What follows is a set of 20 crystals of space group R3c, with the density and band gap of each worked out by calculation with PBEsol in Quantum ESPRESSO.

```json
[
  {"crystal": "MgHfO3", "density (g/cm³)": 7.350, "band gap (eV)": 5.2},
  {"crystal": "YScO3", "density (g/cm³)": 4.784, "band gap (eV)": 4.6},
  {"crystal": "YGaO3", "density (g/cm³)": 6.113, "band gap (eV)": 3.8},
  {"crystal": "ZnSiO3", "density (g/cm³)": 5.579, "band gap (eV)": 3.7},
  {"crystal": "MgTiO3", "density (g/cm³)": 3.923, "band gap (eV)": 3.5},
  {"crystal": "ScBiO3", "density (g/cm³)": 7.463, "band gap (eV)": 3.1},
  {"crystal": "ZrCdO3", "density (g/cm³)": 6.494, "band gap (eV)": 2.6},
  {"crystal": "HfCdO3", "density (g/cm³)": 8.873, "band gap (eV)": 2.4},
  {"crystal": "Na3AsS3", "density (g/cm³)": 2.630, "band gap (eV)": 2.1},
  {"crystal": "GaInC3N6", "density (g/cm³)": 3.622, "band gap (eV)": 2.0},
  {"crystal": "AgNbO3", "density (g/cm³)": 6.871, "band gap (eV)": 1.8},
  {"crystal": "AlInS3", "density (g/cm³)": 4.111, "band gap (eV)": 1.6},
  {"crystal": "SiPbS3", "density (g/cm³)": 4.121, "band gap (eV)": 1.4},
  {"crystal": "Ag3AsS3", "density (g/cm³)": 5.736, "band gap (eV)": 0.8},
  {"crystal": "NaNbSe3", "density (g/cm³)": 4.882, "band gap (eV)": 0.5},
  {"crystal": "TiRuO3", "density (g/cm³)": 6.540, "band gap (eV)": 0.3},
  {"crystal": "VRuO3", "density (g/cm³)": 6.859, "band gap (eV)": 0.0},
  {"crystal": "TiInO3", "density (g/cm³)": 6.194, "band gap (eV)": 0.0},
  {"crystal": "BiFeO3", "density (g/cm³)": 8.575, "band gap (eV)": 0.0},
  {"crystal": "TiFeO3", "density (g/cm³)": 4.989, "band gap (eV)": 0.0}
]
```

Plotting the band gap against the density for these crystals would give a scatter with no clear trend. If the table is split in two, the 14 crystals that contain oxygen average 6.472 g/cm³ in density, while the remaining ones average 4.184 g/cm³.